**Surface energy and density of states near the Fermi level for a set of films with (100) faces that contain silicon**

Below are the surface energy and density of states near the Fermi level of 17 films with (100) faces that contain silicon. All values come from PBE calculations run in VASP 6.6.1.

| crystal | crystal structure | film | surface energy (J/m²) | DOS within 0.2 eV of the Fermi level (states/eV per atom) |
|---|---|---|---|---|
| NiIrSi2(100) | Pmn2_1 | 12.2 Å | 1.97 | 0.3 |
| ZrPtSi2(100) | Pmn2_1 | 12.3 Å | 1.12 | 0.3 |
| HfIrSi2(100) | Pmn2_1 | 8.1 Å | 1.43 | 0.4 |
| Zr2Si3Ge(100) | C2 | 9.0 Å | 1.51 | 0.5 |
| WSi2(100) | I4/mmm | 9.7 Å | 2.66 | 0.5 |
| ZrTiSi2(100) | Pmn2_1 | 5.6 Å | 1.81 | 0.5 |
| TiTaSiGe(100) | Pmmn | 7.2 Å | 1.73 | 0.6 |
| CoNiSi2(100) | P2_1 | 8.9 Å | 1.93 | 0.6 |
| TaSi2(100) | I4/mmm | 9.8 Å | 2.46 | 0.6 |
| Mn2SiGe(100) | P2_1 | 13.9 Å | 1.46 | 0.7 |
| TiTaSi2(100) | Immm | 7.1 Å | 1.99 | 0.7 |
| TiNiSi(100) | Pnma | 9.2 Å | 2.66 | 0.7 |
| YPt2Si2(100) | P4/nmm | 6.3 Å | 1.36 | 0.7 |
| LaPt2Si2(100) | P4/nmm | 4.3 Å | 1.23 | 0.7 |
| Ni2Si(100) | Pnma | 5.0 Å | 1.77 | 0.7 |
| LaPd2Si2(100) | I4/mmm | 4.3 Å | 1.29 | 0.8 |
| HfSiTe(100) | P4/nmm | 3.7 Å | 1.30 | 0.8 |

The surface energy of NiIrSi2(100) (1.97 J/m²) is close to that of TiTaSi2(100) (1.99 J/m²), but the density of states near the Fermi level is not: 0.3 states/eV per atom compared with 0.7 states/eV per atom. Across these crystals, density of states near the Fermi level does not follow surface energy in any obvious way.